## The volume per atom and density of crystals of two elements

The table below lists the volume per atom and density of 10 crystals of two elements, as calculated with PBEsol+D3 in GPAW. The column of mean atomic mass followed from the formula alone and was not part of the calculated results.

| crystal | volume per atom (Å³) | mean atomic mass (u) | density (g/cm³) |
|---|---|---|---|
| KI (rock salt) | 41.5 | 83.0 | 3.32 |
| InAg3 (Cu3Au type) | 17.1 | 109.6 | 10.66 |
| NbW (Cmmm) | 15.9 | 138.4 | 14.42 |
| TiAl (CsCl type) | 15.3 | 37.4 | 4.07 |
| NbRu (Cmmm) | 14.9 | 97.0 | 10.80 |
| PtMo3 (Cu3Au type) | 14.7 | 120.7 | 13.61 |
| TaSi2 (P6_422) | 14.1 | 79.0 | 9.32 |
| HfC (NiAs type) | 12.1 | 95.3 | 13.07 |
| GaN (wurtzite) | 11.7 | 41.9 | 5.96 |
| TaN (rock salt) | 10.3 | 97.5 | 15.73 |

The highest density in the table was that of TaN (15.73 g/cm³), and the lowest was that of KI (3.32 g/cm³). The density and the mean atomic mass generally rose together: a higher density mostly went with a higher mean atomic mass. This tendency did not hold for HfC and InAg3. Although HfC had the higher density (13.07 g/cm³ against 10.66 g/cm³), its mean atomic mass of 95.3 u was lower than the 109.6 u of InAg3. The heavier atoms of InAg3 did not make it denser than HfC, because its volume per atom of 17.1 Å³ exceeded the 12.1 Å³ of HfC by enough to outweigh the extra mass.